Calculations with SIESTA 5.4.2 at the PBE level have now been completed for 10 crystals of three elements, and the table gives their density of states near the Fermi level, maximum atomic spin moment and degree of spin polarisation near the Fermi level.

```
crystal,structure,DOS within 0.2 eV of the Fermi level (states/eV per atom),max. spin moment of an atom (μB),degree of spin polarisation (%)
La3TiO6,P3m1,0.3,0.9,100.0
YMnBi2,I4/mmm,0.5,4.0,44.0
FeCo2Se4,C2/m,0.6,2.4,12.5
Ta2MnFe,P4/mmm,0.7,1.1,58.8
Mn3FeSi4,R3,0.7,0.9,46.6
Fe3Co3Ni4,P4mm,0.8,2.6,60.2
FeCO3,R-3c,0.9,3.6,100.0
InFe3C,Pm-3m,1.0,1.9,42.7
CoNi3O4,Cmmm,1.0,2.6,58.9
CoRhIr2,C2/m,1.2,1.7,13.7
```

For density of states near the Fermi level, the range runs from 0.3 states/eV per atom for La3TiO6 up to 1.2 states/eV per atom for CoRhIr2. No clear connection between degree of spin polarisation near the Fermi level and density of states near the Fermi level appears in these results.